### Sheets that contain selenium, layer spacing and band gap

For 7 sheets that contain selenium we now have layer spacing and band gap, calculated at the r2SCAN+D3(BJ) level in GPAW. They are all in the table.

\begin{tabular}{lrrr}
\hline
crystal & form & layer spacing (Å) & band gap (eV) \\
\hline
In2SeS & parallel, S over a hollow & 8.3178 & 1.6 \\
Ga2TeSe & parallel, Te over Ga & 8.2867 & 1.4 \\
HfSeS & turned 180°, Se over S & 6.6418 & 1.1 \\
SnSeS & parallel, Se over S & 6.8425 & 1.0 \\
MoSe2 & 4 layers & 6.4582 & 0.0 \\
VSe2 & 3 layers & 6.1989 & 0.0 \\
HgSnSe2 & 3 layers & 7.9573 & 0.0 \\
\hline
\end{tabular}

There is a general tendency for a larger band gap to come with a larger layer spacing. Compare HfSeS with HgSnSe2: band gap is 1.1 eV and 0.0 eV, layer spacing is 6.6418 Å and 7.9573 Å. So HfSeS has the larger band gap but the smaller layer spacing. Of all crystals in the table, In2SeS has the largest layer spacing (8.3178 Å) and VSe2 the smallest layer spacing (6.1989 Å).